## Mean nearest-neighbour distance, Fermi velocity, Drude plasma energy and electron–phonon coupling constant of crystals that contain phosphorus

The mean nearest-neighbour distance, Fermi velocity, Drude plasma energy and electron–phonon coupling constant of 11 crystals that contain phosphorus are collected here. Each value is the result of a calculation with r2SCAN in the unnamed code.

```
crystal     structure  mean nearest-neighbour distance (Å)  mean Fermi velocity (×10⁵ m/s)  Drude plasma energy (eV)  electron–phonon coupling λ
SnP         rock salt                                2.776                            14.2                     8.796                         0.6
Ir2P     antifluorite                                2.402                            11.2                     7.934                         0.2
Rh2P     antifluorite                                2.385                             9.1                     6.824                         0.2
Al2SbP           R-3m                                2.626                             8.9                     6.410                         0.8
WP            WC type                                2.457                             7.0                     6.007                         0.3
InP         rock salt                                2.747                             7.0                     6.217                         1.4
MoP           WC type                                2.453                             6.4                     5.498                         0.3
Mo2AsP          P-6m2                                2.479                             5.9                     5.249                         0.3
Co2P     antifluorite                                2.211                             5.7                     5.982                         0.2
Mo2SbP          P-6m2                                2.532                             5.0                     4.947                         0.4
VP          NiAs type                                2.387                             2.4                     3.112                         0.3
```

There is a broad trend in the table. A higher Fermi velocity tends to go with a higher Drude plasma energy, though not in every case. MoP and Co2P go against this. Although MoP has the higher Fermi velocity of the two (6.4 ×10⁵ m/s and 5.7 ×10⁵ m/s), its Drude plasma energy of 5.498 eV is lower than the 5.982 eV of Co2P. At one end of the Drude plasma energy column stands SnP with 8.796 eV. At the other end stands VP with 3.112 eV.